### Crystals that contain oxygen: minimum direct gap and effective electron mass

For 10 crystals that contain oxygen, the minimum direct gap and effective electron mass given here were computed with r2SCAN, using VASP. Structural relaxation was done separately, with PBE, prior to the calculations reported here. The column of mean atomic masses is derived from the formulas and is independent of the calculations.

```
crystal            minimum direct gap (eV)  mean atomic mass (u)  electron mass (mₑ)
HfSnO4 (P2_1/m)                      3.264                  60.2                0.45
KZr2BiO6 (Amm2)                      4.329                  52.7                1.08
K2Si2Pb2O7 (P-3)                     3.667                  50.8                0.56
SiPbO4 (P2_1)                        1.381                  49.9                0.67
SiGePbO6 (P2)                        1.990                  44.9                0.66
KScSn2O6 (Amm2)                      2.299                  41.7                0.24
ScInO3 (R-3c)                        2.407                  41.6                0.36
Mg2HfTiO6 (Fm-3m)                    1.843                  37.1                0.32
ScAlCu2O4 (P-3m1)                    2.595                  32.9                0.61
RbLiSO4 (P6_3)                       5.984                  26.9                0.57
```

Plotted against each other, the effective electron mass and the minimum direct gap of these crystals scatter without a clear trend. Although K2Si2Pb2O7 and RbLiSO4 are almost equal in effective electron mass (0.56 mₑ and 0.57 mₑ), they differ markedly in minimum direct gap (3.667 eV and 5.984 eV).